The table lists the density and volume per atom of 11 crystals of space group I4mm, calculated with PBEsol in the unnamed plane-wave code. The mean atomic mass in the table follows from the formula and is not a calculated result.

| crystal | mean atomic mass (u) | density (g/cm³) | volume per atom (Å³) |
|---|---|---|---|
| WSnO5 | 55 | 4.88 | 18.6 |
| TaSbO5 | 55 | 4.92 | 18.5 |
| TiGeTeO2 | 56 | 6.08 | 15.3 |
| ZrHfNbN3 | 67 | 9.95 | 11.3 |
| BaAl2Pb3Bi2O12 | 71 | 8.91 | 13.3 |
| WMo3Si4Ge4 | 73 | 8.61 | 14.1 |
| SrAuSi3 | 74 | 6.45 | 19.0 |
| Zr4Ti4CuAg3 | 79 | 7.22 | 18.1 |
| W3MoSi4Ge4 | 88 | 10.30 | 14.1 |
| LaRhGe3 | 92 | 7.88 | 19.4 |
| TaSiGe | 94 | 10.30 | 15.1 |

Ranking the crystals by density and by volume per atom gives broadly opposite orders, with a higher density usually meaning a smaller volume per atom. LaRhGe3 departs from this tendency: its density is higher than that of TaSbO5 (7.88 g/cm³ against 4.92 g/cm³), yet its volume per atom is larger (19.4 Å³ against 18.5 Å³). Density equals the mean atomic mass over the volume per atom. For LaRhGe3 the mean atomic mass is 92 u, for TaSbO5 it is 55 u, and this gap is large enough that LaRhGe3 ends up denser despite its larger volume per atom. Another exception involves TaSiGe and BaAl2Pb3Bi2O12. The density of TaSiGe is higher than that of BaAl2Pb3Bi2O12, at 10.30 g/cm³ versus 8.91 g/cm³, but its volume per atom of 15.1 Å³ is larger than the 13.3 Å³ of BaAl2Pb3Bi2O12. TaSiGe is denser than BaAl2Pb3Bi2O12 even though each of its atoms occupies more space. Its atoms are heavier on average (94 u against 71 u), and that explains the result. The largest volume per atom belongs to LaRhGe3 (19.4 Å³), the smallest to ZrHfNbN3 (11.3 Å³).